### Films with (11-20) faces: electron affinity, ionisation energy and minimum direct gap

In the table, 8 films with (11-20) faces are given with their electron affinity, ionisation energy and minimum direct gap, which were obtained from HSE06@PBE calculations in GPAW. All structures had been relaxed beforehand, with PBEsol.

| crystal | crystal structure | film | electron affinity (eV) | ionisation energy (eV) | minimum direct gap (eV) |
|---|---|---|---|---|---|
| CsBiF6(11-20) | R-3 | 8.0 Å | 5.98 | 11.55 | 5.58 |
| LiNbS3(11-20) | R-3 | 12.3 Å | 4.76 | 6.80 | 2.05 |
| ZnHgS2(11-20) | R3m | 4.0 Å | 3.69 | 6.57 | 2.88 |
| AlP(11-20) | wurtzite | 9.7 Å | 3.65 | 6.27 | 2.68 |
| AlGa2N3(11-20) | P3m1 | 9.5 Å | 3.45 | 6.61 | 3.23 |
| NaBiSe2(11-20) | R3m | 7.4 Å | 3.43 | 5.59 | 2.16 |
| Si2Sn(11-20) | P3m1 | 6.2 Å, H-capped | 3.07 | 5.13 | 2.06 |
| AlBN2(11-20) | P3m1 | 7.1 Å | 2.16 | 5.84 | 3.68 |

The electron affinity of CsBiF6(11-20), 5.98 eV, is the largest value in the table. At the other end, 2.16 eV is obtained for AlBN2(11-20). A tendency can be seen for the electron affinity to be larger in crystals whose ionisation energy is higher. This does not hold for every pair. AlGa2N3(11-20) has a higher ionisation energy than ZnHgS2(11-20) (6.61 eV against 6.57 eV), but a smaller electron affinity (3.45 eV against 3.69 eV).